For 14 crystals of space group C2/m that contain platinum, the bulk modulus, volume per atom, maximum zone-centre phonon frequency without LO shift and density were calculated with EAM using LAMMPS, and the results are given in the table.

| crystal | bulk modulus (GPa) | volume per atom (Å³) | max. phonon at Γ, no LO shift (cm⁻¹) | density (g/cm³) |
|---|---|---|---|---|
| Fe9CoPt2 | 220.6 | 11.513 | 323 | 11.4 |
| Al2Cu2Pt | 122.5 | 13.811 | 311 | 9.0 |
| Fe3Ni8Pt | 172.1 | 11.194 | 308 | 10.3 |
| Ni5Pt | 202.4 | 11.204 | 304 | 12.1 |
| Ni4Pt | 197.3 | 11.334 | 297 | 12.6 |
| Fe4Co2NiPt | 157.1 | 11.524 | 290 | 10.7 |
| Cu5Pt | 140.7 | 11.774 | 280 | 12.1 |
| Ni8Pd3Pt | 174.1 | 12.225 | 275 | 11.1 |
| Fe4NiPd2Pt | 157.6 | 12.681 | 268 | 11.3 |
| Co2PdPt | 223.8 | 13.009 | 262 | 13.4 |
| Co3Pt2 | 219.9 | 12.465 | 247 | 15.1 |
| FeCo6Pt7 | 232.8 | 12.869 | 244 | 16.4 |
| Cu2AgPt | 127.8 | 13.655 | 240 | 13.1 |
| Pt6WMo2 | 202.8 | 15.622 | 172 | 18.3 |

Values of the maximum zone-centre phonon frequency without LO shift range from 172 cm⁻¹ for Pt6WMo2 to 323 cm⁻¹ for Fe9CoPt2. In most cases, the density is lower where the maximum zone-centre phonon frequency without LO shift is higher.

One deviation is seen for Ni4Pt compared with Fe4NiPd2Pt: the maximum zone-centre phonon frequency without LO shift is higher for Ni4Pt (297 cm⁻¹) than for Fe4NiPd2Pt (268 cm⁻¹), whereas the density of Ni4Pt (12.6 g/cm³) is higher than that of Fe4NiPd2Pt (11.3 g/cm³). The tendency is also broken by Ni5Pt and Ni8Pd3Pt. The maximum zone-centre phonon frequency without LO shift of Ni5Pt (304 cm⁻¹) is higher than that of Ni8Pd3Pt (275 cm⁻¹), but the density of Ni5Pt (12.1 g/cm³) is higher than the 11.1 g/cm³ reported for Ni8Pd3Pt.